This table lists the mean nearest-neighbour distance and maximum atomic spin moment of 17 films that contain copper, calculated with PBEsol in the unnamed code.

```
crystal           crystal structure                     film  mean nearest-neighbour distance (Å)  max. spin moment of an atom (μB)
Sr2FeCuSO3(100)              P4/nmm                    3.8 Å                               2.1059                              3.48
FeNi2Cu(001)                      –   9 Å, Cu at the surface                               2.4475                              2.52
ErYCu2(110)                 Heusler                    4.8 Å                               2.7251                              2.40
Al5FeCu4(010)                  C2/m                    6.0 Å                               2.4549                              1.94
CoNiCu(110)                    I4mm                    8.7 Å                               2.3996                              1.86
Co6Cu(11-20)                   R-3m                    6.1 Å                               2.3566                              1.85
CoCu3(001)                        –  14 Å, Co at the surface                               2.5017                              1.85
Co2CuAg(010)                     Cm                    7.7 Å                               2.3834                              1.80
CoNiCu4(11-20)                 R-3m                    3.8 Å                               2.3486                              1.73
Al2Co3Cu3(10-10)               R-3m                    3.5 Å                               2.3240                              1.42
TiAlCo4Cu2(001)                   –   8 Å, Ti at the surface                               2.3877                              1.12
NiCuPd2(110)                      –   8 Å, Cu at the surface                               2.5690                              0.78
NiCu2Pt(010)                   C2/m                    3.9 Å                               2.4539                              0.69
Ba2CuP2O8(001)                 C2/m                    6.6 Å                               1.7345                              0.61
Ni3Cu(111)               Cu3Au type                    4.0 Å                               2.3963                              0.58
V2CuO6(100)                     P-1                    3.5 Å                               1.7115                              0.54
RbCuBr3(010)                   Pbcn                    6.1 Å                               2.6313                              0.43
```

The mean nearest-neighbour distance doesn't follow the maximum atomic spin moment in any obvious pattern across this table. The mean nearest-neighbour distance ranges from 1.7115 Å for V2CuO6(100) up to 2.7251 Å for ErYCu2(110).